The table below lists the work function and density of states near the Fermi level of 11 films with (110) faces that contain aluminium. All values were calculated with PBE in GPAW. The atomic positions and cell shapes were taken from an earlier relaxation with PBEsol.

```
crystal          crystal structure                     film  work function (eV)  DOS within 0.2 eV of the Fermi level (states/eV per atom)
Al(110)                          –  10 Å, Al at the surface                3.97                                                      0.513
Al3Ni5Sn2(110)                   –  10 Å, Sn at the surface                4.14                                                      0.545
LiAl2Rh(110)               Heusler                   12.7 Å                4.25                                                      0.391
ZnAlGa2Cu2(110)                  –   8 Å, Zn at the surface                4.27                                                      0.316
ScTaAlGa(110)                 Pmm2                    9.4 Å                4.30                                                      0.770
Al2CuAg(110)                  P4mm                    7.9 Å                4.35                                                      0.382
AlGaCuIr(110)                    –   8 Å, Ga at the surface                4.70                                                      0.447
AlPd(110)                CsCl type                   10.8 Å                4.74                                                      0.338
Al2CuIr(110)                P4/mmm                    8.4 Å                4.76                                                      0.423
Al2CoRu(110)                P4/mmm                    6.2 Å                4.79                                                      1.105
Al2Ni3Pt(110)                    –  12 Å, Pt at the surface                5.13                                                      0.613
```

No clear relation between the density of states near the Fermi level and the work function was evident in this table.